# Crystals that contain tin: calculated Fermi velocities

We calculated the Fermi velocities of 15 crystals that contain tin with PBEsol in VASP 6.6.1. The results are collected in the table. Unlike the other columns, the mean atomic mass requires no calculation beyond the formula.

```
crystal                mean Fermi velocity (×10⁵ m/s)  mean atomic mass (u)
Zn2AgSn (F-43m)                                  11.1                  89.3
InCuSn (Cm)                                      11.0                  99.0
SnP (WC type)                                    10.4                  74.8
SnC (WC type)                                     8.1                  65.4
AlAuSn2 (P-3m1)                                   7.4                 115.3
NiCuPdSn (Pmmm)                                   5.9                  86.8
HfPdSn (half-Heusler)                             5.7                 134.5
ZrSnS2 (R-3m)                                     5.5                  68.5
Ca2SnSb (Amm2)                                    4.8                  80.2
SnAs (zinc blende)                                4.8                  96.8
AuPd2Sn (P4/mmm)                                  4.5                 132.1
TiSnTe (P3m1)                                     4.3                  98.1
NiAgPdSn (P3m1)                                   3.6                  97.9
VGeSnC (P3m1)                                     2.8                  63.6
TiSn (P6_3/mmc)                                   2.7                  83.3
```

In this table, the Fermi velocity and the mean atomic mass show no clear relation. In this set, TiSn has the lowest Fermi velocity, 2.7 ×10⁵ m/s, and Zn2AgSn the highest, 11.1 ×10⁵ m/s.